For 9 crystals of space group F-43m, the formation energy and density were calculated with LDA, using VASP. The results are given in the following table.

| crystal | formation energy (eV/atom) | density (g/cm³) |
|---|---|---|
| CsKCrF6 | -2.9102 | 3.90 |
| CsKMoF6 | -2.8382 | 4.19 |
| CsKWF6 | -2.7206 | 5.14 |
| MgSc4CdS8 | -1.8076 | 3.25 |
| TiTaIrMo | -0.5905 | 14.17 |
| ZrInIr4 | -0.3236 | 16.43 |
| TiNi5 | -0.2621 | 8.61 |
| ZrAgIr4 | -0.2158 | 16.70 |
| TaAlCoAg | -0.0418 | 10.90 |

Of the crystals in the table, ZrAgIr4 had the highest density, at 16.70 g/cm³, and MgSc4CdS8 the lowest, at 3.25 g/cm³. Crystals with a higher density generally also had a higher formation energy.

An exception to this tendency was CsKMoF6: its density was higher than that of MgSc4CdS8 (4.19 g/cm³ against 3.25 g/cm³), yet its formation energy was lower (-2.8382 eV/atom against -1.8076 eV/atom). TiTaIrMo and TiNi5 also departed from the tendency: the density of TiTaIrMo was higher (14.17 g/cm³ compared with 8.61 g/cm³), but its formation energy (-0.5905 eV/atom) was lower than the formation energy of TiNi5 (-0.2621 eV/atom). Separating the 3 crystals that contain iridium from the others gave a mean density of 15.77 g/cm³ for the former and 6.00 g/cm³ for the latter. The series CsKCrF6 3.90 g/cm³, CsKMoF6 4.19 g/cm³, CsKWF6 5.14 g/cm³ showed a density that rose with each step down the group. Calculations with LDA generally underestimate volumes slightly, and the densities they give are correspondingly a little high.